Table of band gap, maximum zone-centre phonon frequency without LO shift, minimum optical phonon frequency and mean nearest-neighbour distance for crystals of space group P-43m

The table lists the band gap, maximum zone-centre phonon frequency without LO shift, minimum optical phonon frequency and mean nearest-neighbour distance of 17 crystals of space group P-43m, which we calculate with PBEsol in the unnamed code.

| crystal | band gap (eV) | max. phonon at Γ, no LO shift (cm⁻¹) | min. optical phonon at Γ (cm⁻¹) | mean nearest-neighbour distance (Å) |
|---|---|---|---|---|
| Mg3ZnTe4 | 1.842 | 272 | 50.56 | 2.70 |
| ZnHg3Te4 | 0.000 | 165 | 19.24 | 2.71 |
| In7CuAu4 | 0.000 | 163 | 33.08 | 2.77 |
| Mg3Ni3As4 | 0.000 | 295 | 73.86 | 2.43 |
| Mg3CdTe4 | 1.812 | 266 | 40.97 | 2.79 |
| BeCu3O4 | 0.000 | 722 | 55.43 | 1.74 |
| Cd4SeS3 | 0.846 | 276 | 47.99 | 2.54 |
| Mg3HgTe4 | 1.167 | 263 | 30.32 | 2.79 |
| In3BN4 | 0.000 | 685 | 121.17 | 1.83 |
| In4BiSb3 | 0.000 | 167 | 29.38 | 2.84 |
| In7Au4Sn | 0.000 | 149 | 53.11 | 2.83 |
| Cu4SeO | 1.114 | 602 | -33.50 | 1.89 |
| Ge3C5 | 1.200 | 830 | 223.47 | 1.77 |
| Mg3Cu3As4 | 0.000 | 281 | 37.24 | 2.49 |
| Sn7C | 0.000 | 432 | 35.79 | 2.49 |
| Al4SbAs3 | 0.648 | 382 | 78.52 | 2.50 |
| ScIn3N4 | 1.118 | 608 | 113.52 | 2.12 |

The mean nearest-neighbour distance ranges from 1.74 Å for BeCu3O4 to 2.84 Å for In4BiSb3. As a tendency, the table pairs a larger mean nearest-neighbour distance with a lower maximum zone-centre phonon frequency without LO shift. Mg3CdTe4 and ZnHg3Te4 go against this tendency. The mean nearest-neighbour distance of Mg3CdTe4 is larger (2.79 Å against 2.71 Å), yet its maximum zone-centre phonon frequency without LO shift is higher (266 cm⁻¹ against 165 cm⁻¹). Band gaps from PBEsol are usually smaller than measured ones. We list imaginary phonon frequencies as negative numbers in the table. Where one appears, the structure is not stable in this form.